Table of Young's modulus, transverse speed of sound and entropy at 298 K for crystals that contain tungsten

Calculated values of Young's modulus, transverse speed of sound and entropy at 298 K are tabulated for 7 crystals that contain tungsten. The method is PET-OMAD-S and the program UPET.

| crystal | structure | Young's modulus (GPa) | transverse speed of sound (km/s) | entropy at 298 K (J/(K·mol of atoms)) |
|---|---|---|---|---|
| TaW2 | I4/mmm | 252 | 2.25 | 35 |
| RuWGe2 | Heusler | 158 | 2.15 | 37 |
| VW3 | Fm-3m | 265 | 2.45 | 31 |
| WMo | CsCl type | 286 | 2.68 | 31 |
| TiTaW2 | Pmmm | 133 | 1.76 | 35 |
| TaW | Fd-3m | 184 | 1.92 | 36 |
| NbWMo2 | Cmmm | 230 | 2.65 | 31 |

At 286 GPa, the Young's modulus of WMo is the highest in the table. That of TiTaW2, 133 GPa, is the lowest. There is a general tendency for the Young's modulus to increase with the transverse speed of sound. The tendency does not hold for RuWGe2 and TaW. Although RuWGe2 has the higher transverse speed of sound of the two (2.15 km/s, 1.92 km/s), its Young's modulus of 158 GPa is lower than the 184 GPa of TaW.